## Crystals of space group P2, calculated density and mean nearest-neighbour distance

Calculations with PET-OMat-S in UPET 0.3.1 gave density and mean nearest-neighbour distance for 14 crystals of space group P2, as tabulated below. Mean atomic mass is taken from the formula and is not an output of the calculations.

```
crystal        density (g/cm³)  mean atomic mass (u)  mean nearest-neighbour distance (Å)
Li2MnFeO4                  4.1                 23.58                               2.0105
Ti2Al5Ni                   3.9                 36.17                               2.7105
MgZnCr2O8                  4.3                 26.81                               1.7779
GeSnBi2Sb2Te8              6.3                133.83                               2.9300
HfTa2Si2Ge4               10.0                 98.56                               2.6406
Si4GeSn3                   4.3                 67.64                               2.5052
Na6WSiO8                   4.0                 29.87                               1.9814
CrMoSb4                    7.5                105.83                               2.7202
ZrSiGeO6                   2.9                 31.99                               1.7074
CdHgTeS                    6.9                118.16                               2.6392
SnSiO4                     4.0                 35.13                               1.7278
YScTaNbO8                  5.9                 44.64                               1.9798
ZnAgAuGeTe4                6.3                119.16                               2.7020
HfSiGeO6                   3.8                 41.69                               1.7042
```

- The highest density in the table belongs to HfTa2Si2Ge4 at 10.0 g/cm³, the lowest to ZrSiGeO6 at 2.9 g/cm³.
- The table shows a tendency for density to be higher where mean atomic mass is higher.
- The tendency does not hold for HfSiGeO6 and MgZnCr2O8. With mean atomic mass values of 41.69 u and 26.81 u, the density of HfSiGeO6 is lower: 3.8 g/cm³ against 4.3 g/cm³.
- HfSiGeO6 is less dense than MgZnCr2O8 despite its heavier atoms. Each atom of HfSiGeO6 occupies 18.35 Å³, compared with 10.40 Å³ for MgZnCr2O8, and that accounts for the difference.